Band gap, density of states near the Fermi level and mean nearest-neighbour distance of single layers

For 14 single layers, the table gives the band gap, density of states near the Fermi level and mean nearest-neighbour distance as calculated with PBE+D3(BJ) in the unnamed code.

```
crystal,band gap (eV),DOS within 0.2 eV of the Fermi level (states/eV per atom),mean nearest-neighbour distance (Å)
TaAsCl,0.00,0.48,2.592
NbWMo2S8,0.00,0.32,2.408
MnS2,0.00,0.33,2.322
TiTe2,0.00,0.49,2.760
GeSeS,0.00,0.15,2.472
Hg2AsI,0.00,0.07,2.693
TaSn2Se3S3,0.00,0.20,2.570
Sb4As3Br3,0.00,0.12,2.812
VMoS4,0.00,0.54,2.357
Mo4Te6SeS,0.00,0.33,2.624
TiSeS,0.00,0.26,2.454
NbCoTe2,0.00,0.82,2.537
TaSeS,0.00,0.49,2.501
YZrCl2,0.00,0.92,2.692
```

Comparing the mean nearest-neighbour distance with the density of states near the Fermi level does not reveal any clear pattern here. Take Hg2AsI (mean nearest-neighbour distance 2.693 Å, density of states near the Fermi level 0.07 states/eV per atom) and YZrCl2 (mean nearest-neighbour distance 2.692 Å, density of states near the Fermi level 0.92 states/eV per atom): nearly the same mean nearest-neighbour distance, but clearly different density of states near the Fermi level.